This table holds calculated effective hole mass, minimum direct gap and effective electron mass for 9 crystals that contain oxygen. The method is GLLB-SC, and the program is GPAW 26.7.0. Structure relaxation was done separately, with PBEsol. Unlike the other columns, the mean atomic mass is taken from the formula alone.

| crystal | structure | hole mass (mₑ) | mean atomic mass (u) | minimum direct gap (eV) | electron mass (mₑ) |
|---|---|---|---|---|---|
| Nb2PbO6 | R3 | 2.68 | 54 | 4.78 | 4.5 |
| CaZrAl2O6 | R32 | 1.23 | 28 | 6.51 | 1.9 |
| HfTiPb2O6 | R3m | 0.73 | 74 | 4.43 | 1.4 |
| LiNbZnO4 | P4_122 | 2.69 | 33 | 5.37 | 0.9 |
| Si3GeO8 | Cmmm | 1.58 | 24 | 6.42 | 0.5 |
| Al2O3 | R3m | 0.89 | 20 | 7.32 | 0.4 |
| HfGe3O8 | Immm | 1.94 | 44 | 3.58 | 0.3 |
| SnO2 | I4_1/amd | 4.19 | 50 | 4.24 | 0.3 |
| ZrPbSeO2 | P4/mmm | 0.19 | 82 | 1.94 | 0.2 |

- The minimum direct gap ranges from 1.94 eV for ZrPbSeO2 up to 7.32 eV for Al2O3.
- Crystals with a higher mean atomic mass mostly have a smaller minimum direct gap.
- Compare Nb2PbO6 and HfGe3O8. The mean atomic mass of Nb2PbO6 is higher, 54 u against 44 u, but its minimum direct gap is larger: 4.78 eV against 3.58 eV.